We calculate distance to the site's neighbours, substitution energy and change in volume per atom for 8 platinum-doped crystals with LDA, running VASP, and list the results below.

```
crystal   crystal structure                      defect  mean distance to neighbours (Å)  substitution energy (eV)  change in volume (%)
VMnO4                  Cmmm  Pt-doped, cell of 24 atoms                            1.971                      3.39                 2.632
Co3NiSi8               Pmmm  Pt-doped, cell of 24 atoms                            2.443                      0.43                 3.140
CoNi3Si8               C2/m  Pt-doped, cell of 36 atoms                            2.448                      0.14                 1.998
Fe7Co                 Im-3m  Pt-doped, cell of 32 atoms                            2.480                      0.19                 1.873
AlCu3                 Fm-3m  Pt-doped, cell of 32 atoms                            2.539                     -1.14                 1.205
Al6CuAg              P4/mmm  Pt-doped, cell of 32 atoms                            2.766                     -1.76                 0.127
Al10CoMo                R-3  Pt-doped, cell of 48 atoms                            2.774                     -0.66                 1.009
AuPd                   R-3m  Pt-doped, cell of 32 atoms                            2.776                      0.37                -0.336
```

The distance to the site's neighbours and the change in volume per atom tend to move in opposite directions: a larger distance to the site's neighbours usually comes with a smaller change in volume per atom. Not every pair follows the pattern. For Pt-doped Co3NiSi8 and Pt-doped VMnO4, the distances to the site's neighbours are 2.443 Å and 1.971 Å, so Pt-doped Co3NiSi8 has the larger distance to the site's neighbours, yet the changes in volume per atom are 3.140 % and 2.632 %, and the change in volume per atom of Pt-doped Co3NiSi8 is the larger one.

The distance to the site's neighbours is largest for Pt-doped AuPd (2.776 Å) and smallest for Pt-doped VMnO4 (1.971 Å). For the 3 entries that contain aluminium, the mean distance to the site's neighbours comes to 2.693 Å. The other entries give 2.424 Å.

The defects are neutral, and their energies refer to atoms exchanged with the pure elements.